# Screening results: volume per atom and density for crystals of the Cu3Au type

This table brings together the volume per atom and density of 14 crystals of the Cu3Au type. The numbers come from calculations with PBEsol+D3 in GPAW.

| crystal | volume per atom (Å³) | density (g/cm³) |
|---|---|---|
| Al3Cu | 14.42 | 4.2 |
| Ti3Sn | 16.76 | 6.5 |
| In3Sb | 25.66 | 7.5 |
| AlCu3 | 11.58 | 7.8 |
| AlCo3 | 10.71 | 7.9 |
| Ni3Si | 10.22 | 8.3 |
| Fe3Ge | 11.35 | 8.8 |
| Ni3Ge | 10.74 | 9.6 |
| Cu3Pd | 11.89 | 10.4 |
| TiRh3 | 13.45 | 11.0 |
| Co3W | 10.97 | 13.6 |
| Au3Pd | 16.10 | 18.0 |
| TiPt3 | 14.38 | 18.3 |
| Pt3Sn | 15.59 | 18.7 |

The largest volume per atom belongs to In3Sb and the smallest volume per atom to Ni3Si, with 25.66 Å³ and 10.22 Å³ respectively. Across this set, knowing the volume per atom of a crystal says little about its density. To get the density, divide the mean atomic mass by the volume per atom. If the mass is in u and the volume in Å³, a factor of 1.6605 converts the result to g/cm³. The volume per atom hardly separates Al3Cu from TiPt3 (14.42 Å³ against 14.38 Å³), while the density does, at 4.2 g/cm³ and 18.3 g/cm³.